Below are 7 films with (101) faces with their work function and density of states near the Fermi level, each calculated with LDA using SIESTA. Before these calculations, a relaxation with PBEsol fixed the crystal structures.

```
crystal       crystal structure                     film  work function (eV)  DOS within 0.2 eV of the Fermi level (states/eV per atom)
NiRuSi4(101)                  –  13 Å, Si at the surface                5.11                                                      0.341
Zr2Ir(101)               I4/mcm                    4.3 Å                3.31                                                      1.225
TiSb2(101)               I4/mcm                    8.7 Å                4.23                                                      0.670
W2B(101)                 I4/mcm                    3.6 Å                4.03                                                      0.700
Ta2Co(101)               I4/mcm                    9.5 Å                4.13                                                      1.053
Zr2Si(101)               I4/mcm                    8.2 Å                3.15                                                      0.872
WSi2(101)                I4/mmm                    5.9 Å                5.04                                                      0.630
```

The table places Zr2Ir(101) at the top in density of states near the Fermi level with 1.225 states/eV per atom and NiRuSi4(101) at the bottom with 0.341 states/eV per atom. In most pairs of crystals, the one with the larger work function has the lower density of states near the Fermi level.

Compared with Zr2Si(101), Zr2Ir(101) has a larger work function (3.31 eV against 3.15 eV) and still a density of states near the Fermi level that is higher (1.225 states/eV per atom against 0.872 states/eV per atom). A mean density of states near the Fermi level of 0.614 states/eV per atom holds for the 3 crystals that contain silicon, against 0.912 states/eV per atom for the rest.